## Computed mean nearest-neighbour distance, density, maximum atomic spin moment and transverse speed of sound of crystals that contain chromium

For 15 crystals that contain chromium, the table gives the mean nearest-neighbour distance, density, maximum atomic spin moment and transverse speed of sound, as calculated with r2SCAN in the unnamed code.

| crystal | structure | mean nearest-neighbour distance (Å) | density (g/cm³) | max. spin moment of an atom (μB) | transverse speed of sound (km/s) |
|---|---|---|---|---|---|
| VCrB4 | Pmma | 1.9038 | 5.18 | 2.10 | 6.605 |
| CrN | I4/mmm | 2.0676 | 6.12 | 2.31 | 5.610 |
| ZnCr2O4 | I4_1/amd | 1.9698 | 5.39 | 2.41 | 3.794 |
| MgCr2O4 | I4_1/amd | 1.9725 | 4.42 | 2.41 | 4.134 |
| Rb3Cr2Cl9 | P6_3/mmc | 2.5724 | 2.97 | 2.65 | 1.586 |
| V2CrRh5 | Amm2 | 2.6255 | 10.33 | 2.81 | 3.329 |
| KCrS2 | R-3m | 2.6177 | 3.16 | 2.85 | 3.528 |
| CsCrS2 | R-3m | 2.7058 | 4.47 | 2.88 | 2.852 |
| CrPt4 | I4/m | 2.7569 | 18.41 | 3.22 | 1.961 |
| Cr2Pd3Pt3 | Fmmm | 2.7482 | 14.23 | 3.28 | 2.350 |
| CrPdPt3 | Cm | 2.7487 | 16.52 | 3.28 | 2.018 |
| Cr2Pd3Pt5 | Pm | 2.7416 | 15.56 | 3.33 | 2.020 |
| Cr2Pd5Pt | I4/mmm | 2.7505 | 11.72 | 3.40 | 2.352 |
| CrPd3Pt | Cm | 2.7338 | 12.65 | 3.42 | 2.046 |
| CrPd4 | I4/m | 2.7409 | 10.69 | 3.49 | 2.065 |

Range of the transverse speed of sound: from 1.586 km/s for Rb3Cr2Cl9 to 6.605 km/s for VCrB4. Transverse speed of sound and mean nearest-neighbour distance mostly run opposite: a higher transverse speed of sound usually means a smaller mean nearest-neighbour distance. Counterexample: Cr2Pd5Pt and Rb3Cr2Cl9. Transverse speed of sound: 2.352 km/s and 1.586 km/s. Mean nearest-neighbour distance: 2.7505 Å and 2.5724 Å. So Cr2Pd5Pt has the higher transverse speed of sound and yet the larger mean nearest-neighbour distance. Mean transverse speed of sound: 2.124 km/s for the 6 crystals that contain platinum, 3.723 km/s for the rest.